I ran LDA calculations in FLEUR for 7 crystals that contain chlorine, and the table collects the resulting band gaps. The mean atomic mass column comes from the chemical formula alone, not from the calculations.

```
crystal           band gap (eV)  mean atomic mass (u)
Au2Cl3 (R-3c)              0.00                   100
Ag2Cl3 (R-3c)              0.00                    64
Rb2SnCl6 (Fm-3m)           2.14                    56
PbClF (P4/nmm)             3.22                    87
BaClF (P4/nmm)             5.05                    64
CaClF (P4/nmm)             5.32                    32
SrClF (P4/nmm)             5.53                    47
```

Going down the group in the series CaClF 5.32 eV, SrClF 5.53 eV, BaClF 5.05 eV, the band gap does not change in one direction throughout. In most cases, a crystal whose band gap is larger has a mean atomic mass that is lower. An example that does not fit is PbClF against Ag2Cl3: 3.22 eV against 0.00 eV in band gap, but 87 u against 64 u in mean atomic mass, so the mean atomic mass of PbClF is higher.